Listed here are minimum direct gap and surface energy for 13 films with (11-20) faces. They were obtained from calculations with SIESTA 5.4.2 at the PBE level.

| crystal | crystal structure | film | minimum direct gap (eV) | surface energy (J/m²) |
|---|---|---|---|---|
| In2TeC(11-20) | R3m | 6.0 Å | 0.4 | 0.539 |
| Sn5Se3S2(11-20) | R-3m | 6.3 Å | 0.5 | 0.462 |
| CdPb3S4(11-20) | R-3m | 6.2 Å | 0.6 | 0.494 |
| GaInSbAs(11-20) | P3m1 | 6.6 Å | 0.9 | 0.314 |
| Al3GaSb4(11-20) | R3m | 11.0 Å | 0.9 | 0.551 |
| CaCuP(11-20) | P6_3/mmc | 8.1 Å | 0.9 | 1.197 |
| Al3GaSb2P2(11-20) | R3m | 10.4 Å | 1.0 | 0.527 |
| GaInAs2(11-20) | R3m | 8.4 Å | 1.1 | 0.476 |
| InBP2(11-20) | R3m | 3.7 Å | 1.2 | 0.163 |
| In2CS(11-20) | R3m | 3.8 Å | 1.6 | 0.645 |
| Na3Ag2Cl5(11-20) | R-3m | 8.1 Å | 2.9 | 0.302 |
| LiTaO3(11-20) | R3c | 10.4 Å | 3.4 | 1.244 |
| YScO3(11-20) | P3m1 | 3.5 Å | 3.6 | 1.153 |

No clear relation between the minimum direct gap and the surface energy is apparent in this table. For the 5 crystals in the table that contain indium, the surface energy averages 0.427 J/m². The remaining crystals average 0.741 J/m².